### Band gap and effective electron mass of crystals of four elements

Here are calculated band gap and effective electron mass for 11 crystals of four elements. The calculations were done with PBEsol in GPAW 26.7.0. Structure relaxation was done earlier with PBE, and I kept those structures here. The mean atomic mass column comes from the chemical formula alone.

| crystal | band gap (eV) | electron mass (mₑ) | mean atomic mass (u) |
|---|---|---|---|
| AlGaAg2Te4 (I-4) | 0.49 | 0.1 | 103 |
| ZnCd2TeS2 (Imm2) | 0.40 | 0.1 | 80 |
| MgZnCd2Te4 (Aem2) | 0.97 | 0.1 | 103 |
| Cu2HgSiS4 (I-4) | 0.53 | 0.1 | 61 |
| Rb4AuIrC4 (P-3m1) | 0.55 | 0.3 | 78 |
| LaYAl2O6 (P-3m1) | 3.31 | 0.4 | 38 |
| YSc2GaN4 (P4mm) | 0.31 | 0.5 | 38 |
| TaNbAg2O6 (R3) | 1.93 | 0.8 | 59 |
| InAgMo2O8 (I-4) | 0.80 | 1.0 | 45 |
| Li2NbPS6 (R3) | 0.87 | 1.3 | 33 |
| CsLiNb2O6 (R3m) | 2.92 | 1.4 | 42 |

Sorting by effective electron mass puts the crystals roughly, but not exactly, in order of falling mean atomic mass. One case against the trend: for InAgMo2O8 the effective electron mass is 1.0 mₑ and the mean atomic mass is 45 u, for LaYAl2O6 the effective electron mass is 0.4 mₑ and the mean atomic mass is 38 u. The larger effective electron mass here comes with the higher mean atomic mass. Averaged over the 3 crystals that contain niobium, the effective electron mass is 1.2 mₑ, against 0.3 mₑ for the rest.